The table below lists the ionisation energy and minimum direct gap of 15 films that contain lithium, calculated with LDA in VASP. These calculations start from structures relaxed with PBEsol.

| crystal | crystal structure | film | ionisation energy (eV) | minimum direct gap (eV) |
|---|---|---|---|---|
| Sr2Li2TeC(100) | Pmn2_1 | 8.2 Å | 2.7 | 0.29 |
| CaLiP(10-10) | P-62m | 12.0 Å | 3.1 | 0.93 |
| Li4NCl(11-20) | R-3m | 5.4 Å | 3.2 | 1.45 |
| NaLi5P2(11-20) | P3m1 | 8.6 Å | 3.7 | 0.99 |
| RbLiSe(100) | P4/nmm | 20.5 Å | 4.2 | 2.10 |
| LiAsSe2(110) | C2/m | 10.8 Å | 5.3 | 0.48 |
| LiGaO2(001) | I4_1/amd | 6.4 Å | 6.0 | 1.89 |
| LiGaS2(100) | Pna2_1 | 9.8 Å | 6.2 | 2.37 |
| Li3ICl2(110) | I4/mmm | 13.7 Å | 6.3 | 4.74 |
| Li2SnO3(100) | Cmc2_1 | 15.1 Å | 6.5 | 2.16 |
| LiAlO2(001) | P4_12_12 | 14.1 Å | 6.7 | 3.87 |
| LiAgCl2(11-20) | R3m | 6.0 Å | 6.7 | 2.88 |
| LiNbO3(0001) | R-3 | 14.2 Å | 7.1 | 3.93 |
| LiTaO3(11-20) | R3c | 10.3 Å | 7.1 | 3.44 |
| Li2TaNbO6(010) | Amm2 | 13.1 Å | 8.0 | 3.33 |

In general, the higher the ionisation energy, the larger the minimum direct gap, although the trend is not strict. Compare Li2TaNbO6(010) and Li3ICl2(110): the ionisation energy is 8.0 eV for Li2TaNbO6(010) and 6.3 eV for Li3ICl2(110), so Li2TaNbO6(010) has the higher ionisation energy. Its minimum direct gap, however, is smaller: 3.33 eV against 4.74 eV. Another counterexample follows from the values for LiAsSe2(110) and Li4NCl(11-20). The ionisation energy is 5.3 eV for LiAsSe2(110) and 3.2 eV for Li4NCl(11-20), and the minimum direct gap is 0.48 eV for LiAsSe2(110) and 1.45 eV for Li4NCl(11-20), so LiAsSe2(110) has the higher ionisation energy but its minimum direct gap is smaller. Although the ionisation energy of LiGaS2(100) (6.2 eV) nearly equals that of Li3ICl2(110) (6.3 eV), the minimum direct gap differs clearly, 2.37 eV for LiGaS2(100) and 4.74 eV for Li3ICl2(110).